Results for crystals that contain tin, Young's modulus, elastic constant C12, Debye temperature and Poisson's ratio

The table lists 8 crystals that contain tin. For each, the Young's modulus, elastic constant C12, Debye temperature and Poisson's ratio come from SevenNet-l3i5 calculations run in SevenNet 0.13.0.

| crystal | structure | Young's modulus (GPa) | C12 (GPa) | elastic Debye temperature (K) | Poisson's ratio |
|---|---|---|---|---|---|
| CaSc2SnO6 | R-3 | 165.68 | 93.7 | 546 | 0.27 |
| Si7Sn9 | P3m1 | 48.74 | 37.5 | 218 | 0.34 |
| Ge3Sn | P-4m2 | 50.40 | 42.4 | 211 | 0.35 |
| GeSnSe2 | P4/mmm | 72.47 | 56.6 | 252 | 0.27 |
| Fe2RuSn | F-43m | 40.21 | 173.4 | 168 | 0.46 |
| SnSe2 | Fd-3m | 34.17 | 21.1 | 170 | 0.30 |
| KLaSn2O6 | P4/mmm | 206.00 | 76.5 | 502 | 0.27 |
| Sn3N4 | P6_3/m | 96.88 | 88.8 | 327 | 0.35 |

Crystals with a higher Young's modulus mostly have a higher Debye temperature as well, though not without exceptions. An exception is Ge3Sn: its Young's modulus is higher than that of Si7Sn9 (50.40 GPa against 48.74 GPa), yet its Debye temperature is lower (211 K against 218 K). The Young's modulus is highest for KLaSn2O6 (206.00 GPa) and lowest for SnSe2 (34.17 GPa).